Calculated values of work function and density of states near the Fermi level for 18 films with (111) faces that contain aluminium follow. Method: PBEsol, program: GPAW.

| crystal | crystal structure | film | work function (eV) | DOS within 0.2 eV of the Fermi level (states/eV per atom) |
|---|---|---|---|---|
| CeAl3(111) | – | 10 Å, Ce at the surface | 3.5 | 1.669 |
| CeYAl6(111) | – | 10 Å, Y at the surface | 3.9 | 1.096 |
| AlNi3(111) | Cu3Au type | 8.1 Å | 4.9 | 1.005 |
| LaCeAl6(111) | – | 10 Å, La at the surface | 3.2 | 0.979 |
| CeMgAl6(111) | – | 10 Å, Mg at the surface | 4.1 | 0.963 |
| ZnAlPt6(111) | – | 9 Å, Al at the surface | 5.2 | 0.855 |
| Ti2Al3Ir3(111) | – | 9 Å, Ir at the surface | 4.6 | 0.742 |
| La2MnAl3Ga3(111) | – | 10 Å, Al at the surface | 4.0 | 0.602 |
| TiAl3(111) | – | 9 Å, Al at the surface | 4.4 | 0.424 |
| Al2Au3(111) | – | 12 Å, Al at the surface | 4.3 | 0.416 |
| AlIn3Pt2(111) | – | 15 Å, Al at the surface | 4.3 | 0.405 |
| AlAg(111) | – | 10 Å, Al at the surface | 4.3 | 0.400 |
| Al2In4Au3(111) | – | 11 Å, Al at the surface | 4.4 | 0.393 |
| Li5Al9In6(111) | – | 12 Å, In at the surface | 4.0 | 0.390 |
| HfAl3(111) | Cu3Au type | 16.4 Å | 4.4 | 0.390 |
| Al(111) | fcc | 20.9 Å | 4.1 | 0.370 |
| Li2Al3Au3(111) | – | 9 Å, Al at the surface | 4.1 | 0.364 |
| Al2Ag3(111) | – | 12 Å, Al at the surface | 4.3 | 0.339 |

Knowing the density of states near the Fermi level of an entry says little about its work function in this table. CeAl3(111) has the highest density of states near the Fermi level in the table, 1.669 states/eV per atom, and Al2Ag3(111) the lowest, 0.339 states/eV per atom. Averaged over the 4 crystals that contain cerium, the density of states near the Fermi level is 1.177 states/eV per atom. The remaining entries average 0.507 states/eV per atom. The density of states near the Fermi level barely differs between LaCeAl6(111) (0.979 states/eV per atom) and CeMgAl6(111) (0.963 states/eV per atom). The work function does: 3.2 eV against 4.1 eV.